Included here are 13 sheets that contain lead, each with its energy above the bulk, mean nearest-neighbour distance and band gap. The calculations were carried out in the unnamed plane-wave code at the rVV10 level.

```
crystal               form  energy above the bulk (J/m²)  mean nearest-neighbour distance (Å)  band gap (eV)
CdPbTe2       single layer                          0.82                                 2.93            0.0
Si6GeSn2PbC6  single layer                          0.43                                 2.03            0.0
ZnPbO2            4 layers                          0.66                                 2.13            0.0
Ti2PbBiO6         2 layers                          0.40                                 2.02            0.0
GePbI2Br2     single layer                          0.25                                 2.99            2.0
SnPb3O4           2 layers                          0.52                                 2.29            1.5
PbO               3 layers                          0.46                                 2.36            1.6
SnPbTeSe2         2 layers                          0.53                                 2.90            0.0
PbSeO3            3 layers                          1.02                                 1.88            2.8
PbBr2             3 layers                          0.24                                 3.08            2.4
SiPbTeC           2 layers                          0.27                                 2.16            0.3
SnPb5O6           2 layers                          0.50                                 2.30            1.5
PbAs2Te2Se2   single layer                          0.43                                 2.91            0.6
```

There is no discernible trend connecting band gap with mean nearest-neighbour distance in this set. The mean band gap is 0.2 eV for the 4 crystals that contain tellurium and 1.3 eV for those that do not.